## Calculated values of degree of spin polarisation near the Fermi level, maximum atomic spin moment and density of states near the Fermi level across crystals of space group R-3m

This table collects the calculated degree of spin polarisation near the Fermi level, maximum atomic spin moment and density of states near the Fermi level of 8 crystals of space group R-3m. VASP serves for all calculations, which use r2SCAN+rVV10. Before computing these values, we optimize the structures with PBEsol.

```
crystal   degree of spin polarisation (%)  max. spin moment of an atom (μB)  DOS within 0.2 eV of the Fermi level (states/eV per atom)
Co2Ni2Pt                             73.0                              1.97                                                        1.0
NaTiO2                               72.8                              0.52                                                        0.6
CoNi2Pt                              72.0                              1.98                                                        1.1
FeNi2Pt                              69.2                              2.99                                                        1.0
FeNi2Au                              67.9                              3.05                                                        0.9
FePd                                 66.8                              3.10                                                        0.8
FePt                                 53.8                              3.07                                                        0.7
CrMoC2                               23.0                              2.22                                                        0.4
```

The maximum atomic spin moment and the degree of spin polarisation near the Fermi level run in opposite directions: where the maximum atomic spin moment is larger, the degree of spin polarisation near the Fermi level is usually lower. Compared with CrMoC2, FeNi2Au has a larger maximum atomic spin moment (3.05 μB against 2.22 μB), yet a higher degree of spin polarisation near the Fermi level (67.9 % against 23.0 %), contrary to the trend. For the 4 entries that contain iron, the average maximum atomic spin moment comes to 3.05 μB, while the remaining entries average 1.67 μB. The maximum atomic spin moment ranges from 0.52 μB for NaTiO2 to 3.10 μB for FePd.